In the table that follows, 10 crystals of space group Immm that contain carbon are listed together with their lattice parameter b and volume per atom. These values were not measured but calculated, with PET-MAD-S 1.6 in UPET.

\begin{tabular}{lrr}
\hline
crystal & b (Å) & volume per atom (Å³) \\
\hline
Zr3Hf2C2N3 & 4.608 & 12.329 \\
Hf4WC5 & 4.563 & 11.922 \\
Sc3RuC4 & 4.492 & 11.512 \\
TaNb2C3 & 4.478 & 11.279 \\
Sc3CoC4 & 4.308 & 11.012 \\
Ta4WC5 & 4.439 & 10.932 \\
TiTa2C3 & 4.419 & 10.801 \\
Ta3W2C5 & 4.417 & 10.771 \\
NbV2CN2 & 4.273 & 9.556 \\
Ti4VCN4 & 4.221 & 9.486 \\
\hline
\end{tabular}

Crystals with a larger lattice parameter b tended to have a larger volume per atom as well. One exception was TiTa2C3: its lattice parameter b was larger than that of Sc3CoC4 (4.419 Å against 4.308 Å), yet its volume per atom, 10.801 Å³, was smaller than the 11.012 Å³ of Sc3CoC4.